# Crystals of space group Pccn that contain oxygen: calculated band gap, lattice parameter a and lattice parameter b

Below we give the band gap, lattice parameter a and lattice parameter b for 6 crystals of space group Pccn that contain oxygen, as calculated with r2SCAN in VASP.

```
crystal  band gap (eV)  a (Å)   b (Å)
SnO2             1.201  5.775  10.025
Bi2O3            2.648  5.069  12.649
Sb2O3            2.503  4.998  12.409
GeO2             3.936  4.972   8.772
SiO2             6.340  4.714   8.065
Y2O3             3.660  3.933  12.243
```

The lattice parameter a and the band gap run in opposite directions: where the lattice parameter a is larger, the band gap is usually smaller. The trend does not hold for Bi2O3 and Sb2O3. Although the lattice parameter a of Bi2O3 is larger (5.069 Å against 4.998 Å), its band gap is larger (2.648 eV against 2.503 eV). Of all entries, SiO2 shows the largest band gap, at 6.340 eV, while SnO2 shows the smallest band gap, at 1.201 eV. Along the series SiO2 6.340 eV, GeO2 3.936 eV, SnO2 1.201 eV, only one element changes, moving down a group, and the band gap falls at each step.